This table covers 8 crystals that contain titanium. Its columns show the elastic constant C33, volume per atom and elastic constant C12. Each value is the result of a calculation with PET-OMat-S, done in UPET.

| crystal | C33 (GPa) | volume per atom (Å³) | C12 (GPa) |
|---|---|---|---|
| TiCo6W (P4/mmm) | 310.7 | 11.5 | 60.41 |
| TiIn3O6 (R3) | 172.8 | 12.8 | 122.46 |
| TiNbC2 (P-6m2) | 508.7 | 11.3 | 126.36 |
| TiAlNiRu (P4mm) | 308.9 | 13.6 | 126.85 |
| TiMoHN (R3m) | 384.4 | 9.3 | 131.04 |
| ZrTiNb2N4 (R3m) | 373.3 | 11.0 | 157.03 |
| LaTi2PbO6 (R32) | 258.3 | 12.5 | 169.44 |
| TiNbCr2N2 (P4mm) | 459.9 | 10.9 | 183.01 |

- There is a clear trend. A larger volume per atom tends to come with a lower elastic constant C33. A few crystals may break it.
- The tendency does not hold for TiNbC2 and TiMoHN. With 11.3 Å³ against 9.3 Å³, TiNbC2 has the larger volume per atom, but with 508.7 GPa against 384.4 GPa, its elastic constant C33 is higher.
- TiAlNiRu has the largest volume per atom in the table, at 13.6 Å³. TiMoHN has the smallest, at 9.3 Å³.
- Split the table in two. The 3 crystals that contain nitrogen average 10.4 Å³ in volume per atom, the rest 12.3 Å³.

Not every crystal here may be possible to make. Calculations of this kind cannot settle that, and some of these crystals exist only on paper.